Using PBEsol in VASP 6.6.1, we calculated the ionisation energy, minimum direct gap and mean nearest-neighbour distance of 8 films with (001) faces, and the results are listed below.

| crystal | crystal structure | film | ionisation energy (eV) | minimum direct gap (eV) | mean nearest-neighbour distance (Å) |
|---|---|---|---|---|---|
| Al2Si2O7(001) | C2/c | 13.2 Å | 6.9 | 4.788 | 1.65 |
| AlGaCu2O4(001) | Pnnm | 4.4 Å | 4.7 | 0.945 | 1.82 |
| AgReO4(001) | I4_1/a | 11.3 Å | 7.1 | 1.891 | 1.87 |
| In2O3(001) | C2/c | 5.3 Å | 6.8 | 1.575 | 2.03 |
| Ga2AsP(001) | C2/m | 6.7 Å | 5.0 | 0.618 | 2.34 |
| BaZrS3(001) | Pnma | 13.9 Å | 5.7 | 0.951 | 2.57 |
| PdPtTe4(001) | P2_1/c | 6.6 Å | 4.8 | 0.396 | 2.68 |
| PbS(001) | rock salt | 8.9 Å | 4.4 | 0.873 | 2.85 |

Crystals with a larger mean nearest-neighbour distance tend to have a smaller minimum direct gap, though there are exceptions. Counterexample: In2O3(001), mean nearest-neighbour distance 2.03 Å, minimum direct gap 1.575 eV, against AlGaCu2O4(001), mean nearest-neighbour distance 1.82 Å, minimum direct gap 0.945 eV. The mean nearest-neighbour distance is larger for In2O3(001), the minimum direct gap larger. At the top end of the mean nearest-neighbour distance range sits PbS(001) with 2.85 Å, and at the bottom end sits Al2Si2O7(001) with 1.65 Å.